The table listed the maximum zone-centre phonon frequency without LO shift, elastic constant C13 and elastic constant C44 of 15 crystals that contain rhodium, calculated with PET-OMAD-S in UPET 0.3.1.

| crystal | max. phonon at Γ, no LO shift (cm⁻¹) | C13 (GPa) | C44 (GPa) |
|---|---|---|---|
| Cd4HgRh2Si (R3m) | 333.83 | 57.0 | 12.69 |
| AuRhPb4 (I422) | 146.68 | 57.8 | 14.78 |
| LiLa2Rh2 (P4/mbm) | 293.63 | 55.5 | 19.13 |
| Zr2AlRh4Pb (R-3m) | 329.77 | 115.5 | 20.11 |
| CuRhO2 (R-3m) | 694.55 | 170.4 | 20.47 |
| CuRh2N2Cl2 (R3m) | 688.08 | 83.1 | 20.54 |
| KRh2P2 (I4/mmm) | 374.11 | 23.8 | 23.78 |
| Al2Cu5Rh (R-3m) | 306.11 | 83.0 | 33.57 |
| BaRh2P2 (I4/mmm) | 363.46 | 48.0 | 41.57 |
| CaRh2Ge2 (I4/mmm) | 263.22 | 76.3 | 49.44 |
| CuRh3 (P-6m2) | 252.71 | 160.2 | 84.55 |
| RhSn (NiAs type) | 211.15 | 109.7 | 95.54 |
| HfRhSiP (P4/nmm) | 336.52 | 98.8 | 101.63 |
| Al3PtRhIr (P4mm) | 377.30 | 176.3 | 102.85 |
| RhRu (P-3m1) | 264.79 | 198.0 | 134.62 |

The highest maximum zone-centre phonon frequency without LO shift was calculated for CuRhO2, at 694.55 cm⁻¹, and the lowest maximum zone-centre phonon frequency without LO shift for AuRhPb4, at 146.68 cm⁻¹. In these data, the maximum zone-centre phonon frequency without LO shift did not follow the elastic constant C44 in any recognisable way.